# Computed Young's modulus and lattice parameter a of crystals with the wurtzite structure

The values of Young's modulus and lattice parameter a in the table come from PBEsol calculations in GPAW on 6 crystals with the wurtzite structure.

| crystal | Young's modulus (GPa) | a (Å) |
|---|---|---|
| MgO | 106.7 | 3.31 |
| RhTe | 32.7 | 3.58 |
| BeSe | 128.8 | 3.62 |
| MgS | 48.1 | 4.03 |
| InAs | 67.6 | 4.29 |
| GaBi | 56.5 | 4.46 |

Across the table, the Young's modulus gives no clear guide to the lattice parameter a. GaBi shows the largest lattice parameter a in the table (4.46 Å), while MgO shows the smallest (3.31 Å).